**Calculated mean nearest-neighbour distance, ionisation energy and minimum direct gap for films that contain potassium**

The table below covers 10 films that contain potassium. The mean nearest-neighbour distance, ionisation energy and minimum direct gap in it were calculated with PBEsol, using GPAW.

| crystal | crystal structure | film | mean nearest-neighbour distance (Å) | ionisation energy (eV) | minimum direct gap (eV) |
|---|---|---|---|---|---|
| KI(001) | rock salt | 10.5 Å | 3.4745 | 5.713 | 4.01 |
| K4NaCl5(001) | I4/m | 9.2 Å | 2.9558 | 6.260 | 4.98 |
| K2AgF3(110) | – | 11 Å, Ag at the surface | 2.4735 | 6.331 | 2.39 |
| KNaLi2Te2(110) | Pmma | 9.3 Å | 2.8569 | 4.277 | 2.06 |
| KLaTiO4(100) | P4/nmm | 9.5 Å | 2.0996 | 4.518 | 2.57 |
| K3AuGe4(100) | Pmmn | 6.6 Å | 2.7572 | 2.871 | 0.88 |
| KMg3Tl2Bi3(100) | – | 7 Å, Tl at the surface | 3.0200 | 4.470 | 0.25 |
| RbKCl2(11-20) | R-3m | 9.0 Å | 3.0650 | 5.766 | 4.37 |
| K2PtC2(11-20) | P-3m1 | 5.1 Å | 1.9959 | 1.418 | 1.04 |
| KAg2SbTe4(100) | I-42m | 14.6 Å | 2.7946 | 4.125 | 0.53 |

There's a tendency here. Where the minimum direct gap is larger, the ionisation energy is usually higher as well. Against the trend, K2PtC2(11-20) has a larger minimum direct gap than KMg3Tl2Bi3(100), 1.04 eV against 0.25 eV, and an ionisation energy that is lower, 1.418 eV against 4.470 eV. Among these crystals, K4NaCl5(001) has the largest minimum direct gap, 4.98 eV, while KMg3Tl2Bi3(100) has the smallest, 0.25 eV.